# Point defects in crystals that contain aluminium, calculated change in volume per atom, density of states near the Fermi level and distance to the site's neighbours

For 8 point defects in crystals that contain aluminium, change in volume per atom, density of states near the Fermi level and distance to the site's neighbours were calculated with PBE using VASP 6.6.1 and are tabulated below.

```
crystal     crystal structure                      defect  change in volume (%)  DOS within 0.4 eV of the Fermi level (states/eV per atom)  mean distance to neighbours (Å)
HfAl                   P4/mmm                    12.5% Nb                  -1.4                                                        0.7                           2.9453
TiAl                  WC type  Pb-doped, cell of 36 atoms                   1.8                                                        1.1                           2.9612
Al6CoRh                 P-6m2  Sn-doped, cell of 32 atoms                   1.9                                                        0.3                           2.5679
NbAlMoC                 P-6m2                      25% Cd                   2.6                                                        0.5                           3.0970
Al2NiCu2Ag               P4mm  Au-doped, cell of 24 atoms                   2.5                                                        0.3                           2.6678
Al4CuRh                  I422  Pt-doped, cell of 24 atoms                   0.5                                                        0.4                           2.6056
Hf3Al4C6                 R-3m                    6.25% Sn                   1.1                                                        0.1                           2.1848
Hf5Al2C3                 R-3m  Zn-doped, cell of 30 atoms                   0.0                                                        0.3                           3.1455
```

The largest change in volume per atom belongs to NbAlMoC with 25% Cd, at 2.6 %. The smallest change in volume per atom belongs to HfAl with 12.5% Nb, at -1.4 %. Density of states near the Fermi level and change in volume per atom show no clear relation in this table. Averaged over the 3 crystals that contain hafnium, the change in volume per atom is -0.1 %. Over the others it is 1.9 %.